# Calculated maximum atomic spin moments of crystals of space group P-3m1

The maximum atomic spin moments below were calculated for 10 crystals of space group P-3m1 with PBE, using GPAW. The geometries come from an earlier relaxation with PBEsol. Unlike the other columns, mean atomic mass is taken from the formula rather than calculated.

| crystal | max. spin moment of an atom (μB) | mean atomic mass (u) |
|---|---|---|
| MnPd9Pt2 | 3.8 | 116.91 |
| Mn9Cu3CN2 | 1.9 | 48.34 |
| CaMn2Se3 | 4.2 | 64.48 |
| CaMn2Te3 | 4.2 | 88.79 |
| CaMn2S3 | 4.2 | 41.02 |
| CoIr | 1.6 | 125.58 |
| Ti7CrN8 | 1.6 | 31.20 |
| CrPtTe4 | 2.7 | 126.25 |
| CeLu2H9 | 0.7 | 41.59 |
| CoCuPd | 1.8 | 76.30 |

No clear link between mean atomic mass and maximum atomic spin moment appears here.